# Change in volume per atom and distance to the site's neighbours for a set of magnesium-doped crystals that contain oxygen

The table below lists change in volume per atom and distance to the site's neighbours for 9 magnesium-doped crystals that contain oxygen. All values were calculated with MACE-MPA-0 in MACE 0.3.16.

```
crystal,crystal structure,defect,change in volume (%),mean distance to neighbours (Å)
NaLiNb2O6,R3,"Mg-doped, cell of 40 atoms",-0.29,2.154
GaInO3,R32,"Mg-doped, cell of 40 atoms",-1.18,2.153
ScAlGa2O6,R3,"Mg-doped, cell of 40 atoms",-0.46,2.109
NaCaSiHO4,P2_1,"Mg-doped, cell of 32 atoms",-1.97,2.304
AlAgO2,R-3m,"Mg-doped, cell of 28 atoms",1.79,2.087
NaScO2,R-3m,"Mg-doped, cell of 28 atoms",-1.42,2.167
Na4TiP2O9,Cmme,"Mg-doped, cell of 32 atoms",-2.92,2.130
LiAlO2,P3m1,"Mg-doped, cell of 36 atoms",-0.16,2.079
Cr2CoO4,spinel,"Mg-doped, cell of 28 atoms",0.29,1.990
```

Crystals with a larger distance to the site's neighbours tend to have a smaller change in volume per atom. An exception appears for Mg-doped NaLiNb2O6 and Mg-doped Na4TiP2O9, where Mg-doped NaLiNb2O6 has the larger distance to the site's neighbours (2.154 Å against 2.130 Å) but a larger change in volume per atom (-0.29 % against -2.92 %).